Computed layer spacing, band gap and interlayer binding energy for sheets that contain gallium

Computed with LDA (CP2K): layer spacing, band gap and interlayer binding energy for 6 sheets that contain gallium.

\begin{tabular}{lrrrr}
\hline
crystal & form & layer spacing (Å) & band gap (eV) & binding energy of the two layers (J/m²) \\
\hline
ScGaS3 & parallel, S over S & 9.474 & 0.00 & 0.125 \\
GaSb & turned 180°, Sb over Ga & 9.048 & 0.00 & 0.325 \\
GaSbSe2S & parallel, Se over Se & 8.871 & 0.41 & 0.238 \\
GaInTe2 & parallel, Te over a hollow & 8.506 & 0.79 & 0.158 \\
Ga2SeS & parallel, Se over S & 8.415 & 1.81 & 0.076 \\
GaInSe2 & parallel, Se over Ga & 8.098 & 1.00 & 0.153 \\
\hline
\end{tabular}

At 9.474 Å, the layer spacing of ScGaS3 is the largest here. The layer spacing of GaInSe2, 8.098 Å, is the smallest. The layer spacing and the band gap tend to move in opposite directions: larger layer spacing, smaller band gap.

Ga2SeS breaks the pattern relative to GaInSe2, with a larger layer spacing (8.415 Å vs 8.098 Å) but a larger band gap (1.81 eV vs 1.00 eV). For the 3 entries that contain selenium, the layer spacing averages 8.461 Å. The remaining ones average 9.009 Å.